Below, 11 crystals of two elements are listed together with their elastic constant C44, shear modulus and mean nearest-neighbour distance. All values were computed in UPET 0.3.1 with PET-OMat-S.

```
crystal               C44 (GPa)  shear modulus (GPa)  mean nearest-neighbour distance (Å)
CaTe (zinc blende)          4.8                    3                               3.0805
Li3Au5 (P3m1)              12.7                   11                               2.7364
Zn2Pt (antifluorite)       16.9                   16                               2.5894
AlSb (Pa-3)                23.4                   24                               2.6674
Nb3Al (Pm-3n)              31.2                   30                               2.6834
LuRu (CsCl type)           35.4                   44                               2.8832
Ga2Co (P4/mmm)             48.9                   53                               2.5064
Cr3Sn (P6_3/mmc)           60.7                   59                               2.4647
CoCu (P4/nmm)             101.9                   68                               2.4668
FeNi (P4/mmm)             121.6                   85                               2.5026
TiC (rock salt)           149.0                  161                               2.1687
```

Here the elastic constant C44 follows the shear modulus strictly: ordered by one, the crystals are also ordered by the other. With 161 GPa, TiC has the highest shear modulus of all entries, whereas the shear modulus of CaTe, 3 GPa, is the lowest.